### Calculated electron affinity and band gap of films with (10-10) faces

This table holds 10 films with (10-10) faces. For each one it gives the electron affinity and band gap, as calculated with PBE+D3(BJ) in GPAW. Before these calculations, all structures had been relaxed with PBEsol.

```
crystal          crystal structure                     film  electron affinity (eV)  band gap (eV)
MgO(10-10)                       –  14 Å, Mg at the surface                    2.48           2.94
MgSe(10-10)               wurtzite                    7.3 Å                    3.49           2.80
ZnS(10-10)                wurtzite                    6.6 Å                    3.52           2.43
ZnTe(10-10)                      –   7 Å, Te at the surface                    3.32           1.83
Sr2MgH6(10-10)               P-3m1                   18.7 Å                    1.20           1.66
GaP(10-10)                wurtzite                   10.0 Å                    3.71           1.49
Cd4Se3S(10-10)                   –   15 Å, S at the surface                    4.67           1.18
Cd4TeSe3(10-10)                  –  15 Å, Te at the surface                    4.35           0.69
BP(10-10)                 wurtzite                    8.3 Å                    4.44           0.68
GaSb(10-10)               wurtzite                   14.9 Å                    3.97           0.44
```

Cd4Se3S(10-10) has the largest electron affinity in the table, 4.67 eV. Sr2MgH6(10-10) has the smallest, 1.20 eV. The table shows a trend. When the electron affinity is larger, the band gap is mostly smaller. Among the departures from this tendency is MgSe(10-10). Its electron affinity of 3.49 eV exceeds the 1.20 eV of Sr2MgH6(10-10), whereas its band gap (2.80 eV) is larger than the 1.66 eV found for Sr2MgH6(10-10). Of the crystals here, 3 contain magnesium. For them the mean electron affinity is 2.39 eV, against 4.00 eV for the others.